**Calculation record: mean nearest-neighbour distance, minimum direct gap, formation energy and density of crystals of four elements**

Calculations with PBEsol+D3 in GPAW 26.7.0 gave the mean nearest-neighbour distance, minimum direct gap, formation energy and density of 7 crystals of four elements, which the table reports.

```
crystal     structure  mean nearest-neighbour distance (Å)  minimum direct gap (eV)  formation energy (eV/atom)  density (g/cm³)
SrCaSn2O6      P4/mmm                               2.1763                      1.8                     -2.2916            5.882
Cs2CdPbI6       Fm-3m                               3.2055                      1.6                     -1.3089            5.131
CaSn2PbO6      P4/mmm                               2.1780                      1.8                     -1.8667            7.367
Cs2CdPbBr6      Fm-3m                               2.9892                      2.5                     -1.5509            4.957
GaIn5Se5S        P3m1                               2.5783                      0.3                     -0.5170            5.569
Cs2CdPbF6       Fm-3m                               2.4417                      4.3                     -2.5212            5.933
Cs2CdPbCl6      Fm-3m                               2.8456                      3.2                     -1.6744            4.275
```

Of all entries, Cs2CdPbI6 has the largest mean nearest-neighbour distance (3.2055 Å) and SrCaSn2O6 the smallest mean nearest-neighbour distance (2.1763 Å). Ordering the crystals by mean nearest-neighbour distance shows that the density is generally lower where the mean nearest-neighbour distance is larger. Cs2CdPbI6 and Cs2CdPbCl6 depart from this tendency. The mean nearest-neighbour distance of Cs2CdPbI6 is larger (3.2055 Å against 2.8456 Å), but its density is higher (5.131 g/cm³ against 4.275 g/cm³). The mean nearest-neighbour distance of SrCaSn2O6, 2.1763 Å, is close to that of CaSn2PbO6, 2.1780 Å. Their densities differ clearly: 5.882 g/cm³ against 7.367 g/cm³.